Volume per atom and effective electron mass of crystals of space group P6_3mc

Using the unnamed code, I obtained the volume per atom and effective electron mass of 13 crystals of space group P6_3mc at the PBE+D3(BJ) level. These calculated values are listed in the table.

| crystal | volume per atom (Å³) | electron mass (mₑ) |
|---|---|---|
| NbBiC2 | 18.5 | 0.46 |
| WSeS | 18.6 | 0.47 |
| TaBiC2 | 18.6 | 0.55 |
| MoTeS | 20.3 | 0.51 |
| AlS | 21.4 | 0.57 |
| GaS | 21.5 | 0.49 |
| WTeSe | 21.9 | 0.42 |
| GaInS2 | 23.9 | 0.16 |
| GaSe | 24.5 | 0.11 |
| InS | 26.3 | 0.14 |
| GaInSe2 | 26.9 | 0.08 |
| Ga2TeSe | 27.3 | 0.09 |
| Hg3AsSe3SI | 27.8 | 0.18 |

- At 27.8 Å³, the volume per atom of Hg3AsSe3SI is the largest in the table. The smallest volume per atom, 18.5 Å³, belongs to NbBiC2.
- On the whole, the effective electron mass falls as the volume per atom rises: where the volume per atom is larger, the effective electron mass is mostly smaller.
- An exception is AlS: its volume per atom of 21.4 Å³ is larger than that of NbBiC2 (18.5 Å³), but its effective electron mass is larger, 0.57 mₑ compared with 0.46 mₑ.
- Averaged over the 3 crystals that contain indium, the volume per atom is 25.7 Å³. For the other crystals the mean is 22.0 Å³.